We calculated the band gaps of 10 crystals of space group R3m at the r2SCAN level with GPAW. The values are listed in the table below. The crystal structures had previously been relaxed with r2SCAN+D3(BJ). We note that the mean atomic mass follows from the composition and was not computed.

<table>
<tr><th>crystal</th><th>band gap (eV)</th><th>mean atomic mass (u)</th></tr>
<tr><td>BiSbSe3</td><td>0.37</td><td>113.5</td></tr>
<tr><td>W4Se7S</td><td>1.14</td><td>110.0</td></tr>
<tr><td>GaTlTeSe</td><td>0.30</td><td>120.2</td></tr>
<tr><td>Ga2TeSe</td><td>0.88</td><td>86.5</td></tr>
<tr><td>MoTeS</td><td>0.57</td><td>85.2</td></tr>
<tr><td>GaInTeSe</td><td>0.90</td><td>97.8</td></tr>
<tr><td>W3MoS8</td><td>1.09</td><td>75.3</td></tr>
<tr><td>InSe</td><td>0.82</td><td>96.9</td></tr>
<tr><td>PdPtTeS</td><td>0.00</td><td>115.3</td></tr>
<tr><td>GaSe</td><td>1.47</td><td>74.3</td></tr>
</table>

Across the table, the band gap is largest for GaSe (1.47 eV) and smallest for PdPtTeS (0.00 eV). In most cases, a crystal whose band gap is larger has a mean atomic mass that is lower. W4Se7S and MoTeS depart from this trend: W4Se7S has the larger band gap (1.14 eV against 0.57 eV), yet its mean atomic mass is higher (110.0 u against 85.2 u). The mean band gap is 0.53 eV for the 5 crystals that contain tellurium and 0.98 eV for those that do not.